So we have 15 crystals that contain sulfur. For each, the table shows the band gap, effective hole mass and formation energy, calculated with PBE. The code was VASP 6.6.1.

\begin{tabular}{lrrrr}
\hline
crystal & structure & band gap (eV) & hole mass (mₑ) & formation energy (eV/atom) \\
\hline
Y2MgS4 & P-6m2 & 1.844 & 1.93 & -1.673 \\
CsLi2AuS2 & C2/m & 2.565 & 1.60 & -0.944 \\
Na2In2S3 & C2/m & 1.367 & 0.61 & -0.835 \\
NaLi4Ag3S4 & P-43m & 1.077 & 0.49 & -0.791 \\
LiVS3 & R3c & 0.388 & 0.67 & -0.759 \\
CdZnS2 & R3m & 1.267 & 0.34 & -0.688 \\
Zn7HgSe2S6 & Cm & 1.178 & 0.37 & -0.678 \\
Zn7Te2Se2S3 & Imm2 & 0.871 & 0.38 & -0.644 \\
ZnIn2S4 & spinel & 1.114 & 0.98 & -0.609 \\
Cd3PbSe2S2 & Pm & 0.768 & 0.89 & -0.551 \\
CdPb5Se2S4 & C2/m & 0.840 & 0.26 & -0.527 \\
Si2Se3S & C2 & 2.463 & 1.06 & -0.470 \\
SiS2 & P6\_222 & 1.863 & 1.02 & -0.393 \\
Sb4Te3S3 & C2/m & 0.327 & 0.35 & -0.147 \\
Ag3PS3 & R3c & 1.333 & 0.67 & -0.107 \\
\hline
\end{tabular}

Compare the formation energy with the band gap. There's no clear pattern in this table. Which crystal has the highest formation energy? That's Ag3PS3, at −0.107 eV/atom. The lowest belongs to Y2MgS4, at −1.673 eV/atom. We cannot tell from these calculations whether each crystal can actually be made. Some exist only on paper.